For 9 crystals that contain tellurium, we calculated the band gap on the k-point mesh, volume per atom and maximum atomic spin moment with PBE+U, using VASP. The results are collected in the table that follows. Zero stands for any gap under 0.1 eV. The mean atomic mass was not computed in the calculations but derived from the formula.

| crystal | structure | mean atomic mass (u) | gap on the k-point mesh (eV) | volume per atom (Å³) | max. spin moment of an atom (μB) |
|---|---|---|---|---|---|
| Mn2Te3O8 | C2/c | 47.7 | 2.63 | 16.6 | 4.6 |
| KVTeO4 | P6_3 | 40.2 | 1.66 | 19.0 | 1.9 |
| Co2Te3O9 | P6_3/m | 46.0 | 1.28 | 15.7 | 3.1 |
| RbGd2Ag3Te5 | Cmcm | 123.8 | 0.96 | 31.7 | 6.9 |
| Ni3SnTeO8 | Fdd2 | 42.3 | 0.77 | 12.1 | 1.8 |
| Mn2TeO6 | P4_2/mnm | 37.1 | 0.49 | 11.4 | 3.9 |
| Li2Mn3TeO8 | P6_3mc | 31.0 | 0.23 | 11.2 | 4.2 |
| FeNi2TeO6 | R3 | 39.7 | 0.00 | 11.1 | 4.2 |
| Mn3Cu2TeO8 | R-3m | 39.1 | 0.00 | 12.2 | 4.4 |

No crystal here exceeds RbGd2Ag3Te5 in volume per atom, which reaches 31.7 Å³, and none falls below FeNi2TeO6, at 11.1 Å³. The band gap on the k-point mesh and the volume per atom are broadly linked, in that crystals with a larger band gap on the k-point mesh mostly show a larger volume per atom. One exception is Mn2Te3O8. Its band gap on the k-point mesh of 2.63 eV is larger than the 0.96 eV of RbGd2Ag3Te5, but its volume per atom, at 16.6 Å³, is smaller than that of RbGd2Ag3Te5, at 31.7 Å³.